# Calculated mean nearest-neighbour distance, formation energy, elastic constant C44 and bulk modulus of crystals of space group P4/m

The table lists the mean nearest-neighbour distance, formation energy, elastic constant C44 and bulk modulus of 10 crystals of space group P4/m. All values were calculated with PET-OMat-S in UPET.

```
crystal	mean nearest-neighbour distance (Å)	formation energy (eV/atom)	C44 (GPa)	bulk modulus (GPa)
Cs2SnPbI6	3.348	-1.119	4.50	14.94
Rb2CdSnI6	3.212	-1.037	6.18	17.05
Ta2In3	2.914	0.265	50.26	104.36
Ta2Al3	2.705	-0.246	100.71	140.51
Ta2Ga3	2.670	-0.137	67.83	135.83
GaNi5Hg4	2.586	0.099	47.84	117.63
Al5NiRh4	2.561	-0.978	107.57	180.37
Mg4GaNi5	2.547	-0.225	74.96	96.39
Al5CoRh4	2.546	-0.980	110.54	185.55
CaTiB4C4	1.728	-0.240	53.56	162.47
```

As a rule, a higher elastic constant C44 goes with a higher bulk modulus in this table. Compare Mg4GaNi5 with GaNi5Hg4. Mg4GaNi5 has an elastic constant C44 of 74.96 GPa, GaNi5Hg4 one of 47.84 GPa. Still, Mg4GaNi5 has a lower bulk modulus, with 96.39 GPa against 117.63 GPa.

The bulk modulus falls steadily in the series Ta2Al3 140.51 GPa, Ta2Ga3 135.83 GPa, Ta2In3 104.36 GPa. Here one element is replaced by heavier members of its group. The highest bulk modulus in the table belongs to Al5CoRh4, at 185.55 GPa. The lowest belongs to Cs2SnPbI6, at 14.94 GPa.